Calculated density of states near the Fermi level, defect formation energy, outward shift of the neighbours and maximum shift of a host atom of tantalum vacancies

Each row of the table is one of 12 tantalum vacancies. The columns give the density of states near the Fermi level, defect formation energy, outward shift of the neighbours and maximum shift of a host atom from r2SCAN calculations. The unnamed code was used for all of them.

| crystal | crystal structure | defect | DOS within 0.4 eV of the Fermi level (states/eV per atom) | defect formation energy (eV) | mean outward shift of neighbours (Å) | max. shift of a host atom (Å) |
|---|---|---|---|---|---|---|
| Ta4N5 | I4/m | Ta vacancy, cell of 35 atoms | 0.2 | 2.08 | 0.05 | 0.2 |
| HfTa2NbC4 | C2/m | Ta vacancy, cell of 31 atoms | 0.2 | 4.86 | 0.08 | 0.1 |
| TiTaNb2C4 | P2/m | Ta vacancy, cell of 31 atoms | 0.3 | 5.42 | 0.06 | 0.1 |
| TaSi2 | P6_222 | Ta vacancy, cell of 26 atoms | 0.3 | 3.70 | −0.07 | 0.2 |
| Ta3NbC4 | Cmmm | Ta vacancy (site 1 of 2), cell of 31 atoms | 0.3 | 3.97 | 0.04 | 0.1 |
| Ba2NaTa3O9 | P-3m1 | Ta vacancy (site 1 of 2), cell of 29 atoms | 0.4 | 5.25 | 0.16 | 0.7 |
| Ta2SiGe | Pmm2 | Ta vacancy (next to 4 Ge, 2 Si and 6 Ta), cell of 31 atoms | 0.5 | 2.25 | −0.08 | 0.2 |
| TaAlCu | Amm2 | Ta vacancy (next to 5 Al, 7 Cu and 4 Ta), cell of 35 atoms | 0.5 | 3.13 | 0.00 | 0.1 |
| TaWMo | I4mm | Ta vacancy, cell of 26 atoms | 0.6 | 5.26 | −0.02 | 0.0 |
| Ta5Si3 | P6_3/mcm | Ta vacancy (8-fold site), cell of 31 atoms | 0.6 | 1.92 | −0.09 | 0.1 |
| Ta4Co3 | P6/mmm | Ta vacancy (15-fold site), cell of 27 atoms | 0.9 | 3.63 | 0.02 | 0.1 |
| TaNbRu6 | C2/m | Ta vacancy, cell of 31 atoms | 1.1 | 3.88 | −0.09 | 0.1 |

Split the table into two groups. The 3 crystals that contain silicon average −0.08 Å in outward shift of the neighbours. The rest average 0.03 Å. Look at the density of states near the Fermi level and the outward shift of the neighbours side by side. Where the density of states near the Fermi level is higher, the outward shift of the neighbours is mostly smaller. Compare the Ta vacancy in Ta4Co3 with the Ta vacancy in Ta2SiGe. The density of states near the Fermi level of the Ta vacancy in Ta4Co3 is higher, 0.9 states/eV per atom against 0.5 states/eV per atom. But the outward shift of the neighbours of the Ta vacancy in Ta4Co3 is larger, 0.02 Å against −0.08 Å. We see the same break with the Ta vacancy in Ba2NaTa3O9 and the Ta vacancy in Ta4N5. For the Ta vacancy in Ba2NaTa3O9, the density of states near the Fermi level is 0.4 states/eV per atom. For the Ta vacancy in Ta4N5, it is 0.2 states/eV per atom. So the Ta vacancy in Ba2NaTa3O9 has the higher density of states near the Fermi level of the two. Still, its outward shift of the neighbours is larger: 0.16 Å for the Ta vacancy in Ba2NaTa3O9 and 0.05 Å for the Ta vacancy in Ta4N5. Each defect is neutral. The reference for its energy is exchange of atoms with the pure elements.